Band gap, ionisation energy and electron affinity across a set of films with (10-11) faces

The table lists 14 films with (10-11) faces together with their band gap, ionisation energy and electron affinity, as calculated with HSE06@PBE in GPAW. The crystal structures were relaxed beforehand with PBEsol.

```
crystal          crystal structure              film  band gap (eV)  ionisation energy (eV)  electron affinity (eV)
C(10-11)                       R-3   4.0 Å, H-capped           4.49                   5.343                   0.855
La2O3(10-11)                 P-3m1             8.9 Å           2.49                   3.442                   0.949
Li2ZrN2(10-11)               P-3m1             5.0 Å           2.28                   3.395                   1.116
NaNbO3(10-11)                  R-3            17.7 Å           5.82                   7.711                   1.893
Li2SnN2(10-11)               P-3m1             7.5 Å           1.95                   3.876                   1.927
Y2TeO6(10-11)                  R-3             9.8 Å           4.73                   7.334                   2.601
SrCd2As2(10-11)              P-3m1             6.8 Å           1.38                   4.231                   2.846
Al2O3(10-11)                  R-3c             7.9 Å           5.59                   8.679                   3.087
Si(10-11)                 P6_3/mmc  10.3 Å, H-capped           1.52                   4.981                   3.462
CaCd2Sb2(10-11)              P-3m1            14.2 Å           1.03                   4.596                   3.570
AlGaO3(10-11)                  R-3            12.1 Å           4.54                   8.430                   3.888
SrSb2O6(10-11)               P-31m            10.5 Å           3.91                   8.278                   4.365
Ga2O3(10-11)                  R-3c             6.2 Å           4.45                   9.148                   4.702
GaInO3(10-11)                  R-3             8.6 Å           2.75                   7.788                   5.040
```

The band gap ranges from 1.03 eV for CaCd2Sb2(10-11) up to 5.82 eV for NaNbO3(10-11). Where the ionisation energy is higher, the band gap is usually larger too. The trend does not hold for Ga2O3(10-11) compared with NaNbO3(10-11). With 9.148 eV against 7.711 eV, Ga2O3(10-11) has the higher ionisation energy, but its band gap of 4.45 eV is smaller than that of NaNbO3(10-11), which is 5.82 eV. A further exception is CaCd2Sb2(10-11) compared with Li2ZrN2(10-11). Although the ionisation energy of CaCd2Sb2(10-11) is higher (4.596 eV versus 3.395 eV), its band gap is smaller (1.03 eV versus 2.28 eV). With an ionisation energy of 7.711 eV for NaNbO3(10-11) and 7.788 eV for GaInO3(10-11), the two are close, yet the band gap is 5.82 eV for NaNbO3(10-11) and 2.75 eV for GaInO3(10-11).